We begin with a table of 13 crystals that contain magnesium. It shows the band gap, volume per atom and birefringence of each crystal, calculated in Quantum ESPRESSO 7.5 with PBE.

| crystal | structure | band gap (eV) | volume per atom (Å³) | birefringence, extraordinary less ordinary index |
|---|---|---|---|---|
| CaMgF4 | I4_1md | 6.579 | 13.815 | 0.0247 |
| CsMgCl3 | P6_3/mmc | 5.101 | 30.163 | 0.0191 |
| BaNa2MgP2O8 | P-3 | 5.020 | 12.646 | −0.0069 |
| Mg3PbF8 | Pm-3m | 4.192 | 12.396 | 0.0000 |
| MgH2 | rutile | 3.726 | 10.232 | 0.0150 |
| MgCdC2O6 | R-3 | 3.511 | 10.740 | −0.2301 |
| MgS | zinc blende | 3.359 | 23.114 | 0.0000 |
| Mg3Se2S | P3m1 | 2.584 | 25.597 | −0.0047 |
| Mg4ZrN4 | P-43m | 2.449 | 13.420 | 0.0000 |
| Mg2SiSnN4 | I-4 | 2.044 | 12.487 | 0.0918 |
| Mg2PI | P3m1 | 1.999 | 25.671 | −0.0608 |
| MgSe | rock salt | 1.759 | 20.891 | 0.0000 |
| MgZn3O4 | Pm-3m | 1.044 | 10.026 | 0.0000 |

The birefringence ranges from -0.2301 for MgCdC2O6 to 0.0918 for Mg2SiSnN4. In this table, birefringence and band gap show no clear relation to each other.